Below are 12 crystals that contain manganese with their degree of spin polarisation near the Fermi level and net spin moment per atom, each calculated with PBE using GPAW. The geometries rest on a prior relaxation with PBEsol, a different method from the one used for the values.

```
crystal            degree of spin polarisation (%)  net moment per atom (μB)
CaMn2Se3 (P-3m1)                                21                     1.640
CaMn2Te3 (P-3m1)                                10                     1.619
CaMn2S3 (P-3m1)                                 38                     1.617
MnCoNiPt (Pmmm)                                 34                     1.103
MnFePd6 (P4/mmm)                                19                     1.090
CaMnFeBi2 (I-4m2)                               19                     0.973
MnPdSi (P-62m)                                  25                     0.855
LuScMn2O6 (P-3m1)                               23                     0.769
SrCaMn2O5 (Pmmm)                                33                     0.754
CaZrMn4Si4 (C2/m)                                9                     0.688
TiMnZnPb (Pmm2)                                 10                     0.670
Mn3GaN (Pm-3m)                                  27                     0.549
```

Knowing the net spin moment per atom of a crystal here says little about its degree of spin polarisation near the Fermi level. In the series CaMn2S3 38 %, CaMn2Se3 21 %, CaMn2Te3 10 %, one element moves down its group of the periodic table, and the degree of spin polarisation near the Fermi level falls at each step.